Overview of the volume per atom, effective electron mass and minimum direct gap of crystals that contain gallium

For 10 crystals that contain gallium, I calculated the volume per atom, effective electron mass and minimum direct gap with PBEsol as implemented in VASP. The results are collected in the following table.

| crystal | structure | volume per atom (Å³) | electron mass (mₑ) | minimum direct gap (eV) |
|---|---|---|---|---|
| GaInCdS4 | P222 | 23.7 | 0.19 | 1.49 |
| Ga3SbP2 | I-4m2 | 22.7 | 0.07 | 0.44 |
| GaCuSiSe4 | I-4 | 22.6 | 0.18 | 1.43 |
| Sr2Ga2HgO6 | R-3m | 16.3 | 0.21 | 0.60 |
| LaGa2BiO6 | P-3m1 | 13.7 | 0.53 | 2.64 |
| LiGaF4 | P-43m | 12.6 | 0.72 | 5.57 |
| YGaN2 | C2/m | 12.2 | 0.42 | 1.75 |
| Sc2GaN3 | I4/mmm | 10.7 | 0.23 | 0.38 |
| Li2AlGaO4 | C2/m | 8.5 | 0.47 | 5.01 |
| Al7GaN8 | P4/mmm | 8.4 | 0.68 | 3.25 |

Of the crystals in the table, LiGaF4 has the largest minimum direct gap (5.57 eV) and Sc2GaN3 the smallest (0.38 eV). Crystals with a larger effective electron mass tend to have a larger minimum direct gap as well, although the trend is not without exceptions. The tendency does not hold for Sc2GaN3 and GaCuSiSe4. The effective electron mass of Sc2GaN3 is larger (0.23 mₑ, against 0.18 mₑ for GaCuSiSe4). Its minimum direct gap is smaller (0.38 eV, against 1.43 eV).